We calculated the mean nearest-neighbour distance and density of 9 crystals that contain silicon. The method was HISS. The calculations ran in the unnamed plane-wave code. The column with the mean atomic mass needs no calculation. The formula determines it.

| crystal | mean nearest-neighbour distance (Å) | density (g/cm³) | mean atomic mass (u) |
|---|---|---|---|
| SiO2 (I-42d) | 1.6018 | 2.1 | 20.0 |
| HfZn2SiO6 (R3) | 1.8504 | 7.3 | 43.3 |
| CoSi (Pnma) | 2.2403 | 6.6 | 43.5 |
| CoSi2 (fluorite) | 2.2805 | 5.2 | 38.4 |
| PdPt3Si8 (C2/m) | 2.3780 | 8.1 | 76.4 |
| Ru4SiGe (P4/mmm) | 2.3995 | 9.6 | 84.2 |
| RuSi (Pnma) | 2.4272 | 8.2 | 64.6 |
| MgZn7Si4 (P-43m) | 2.5518 | 4.7 | 49.5 |
| Hf3TaSiGe (Aem2) | 2.6937 | 12.5 | 136.2 |

As a rule, a larger mean nearest-neighbour distance goes with a higher mean atomic mass in this table. Compare MgZn7Si4 with PdPt3Si8. MgZn7Si4 has a mean nearest-neighbour distance of 2.5518 Å, PdPt3Si8 one of 2.3780 Å. Still, MgZn7Si4 has a lower mean atomic mass, with 49.5 u against 76.4 u. The largest mean nearest-neighbour distance in the table belongs to Hf3TaSiGe, at 2.6937 Å. The smallest belongs to SiO2, at 1.6018 Å.